The calculations cover 12 single layers. They were run with HSE06 in VASP. The table collects the resulting band gap and ionisation energy. These calculations use structures that were relaxed with PBEsol.

| crystal | band gap (eV) | ionisation energy (eV) |
|---|---|---|
| CaMgCl4 | 7.22 | 9.15 |
| SnPbO2 | 3.32 | 5.20 |
| VCl3 | 2.83 | 7.88 |
| GeSnC2 | 2.58 | 5.08 |
| ZnGa2O4 | 2.32 | 6.70 |
| HfS3 | 1.94 | 6.49 |
| Bi2PICl2 | 1.90 | 5.56 |
| Zr2Hf2Se3S5 | 1.33 | 6.36 |
| HfSn2Se5S | 1.08 | 6.39 |
| ZrSe2 | 1.05 | 6.01 |
| MoS3 | 0.94 | 6.54 |
| BiAsTe2Se | 0.92 | 5.30 |

There is no clear tendency linking the band gap to the ionisation energy here. The range of the ionisation energy runs from 5.08 eV for GeSnC2 to 9.15 eV for CaMgCl4.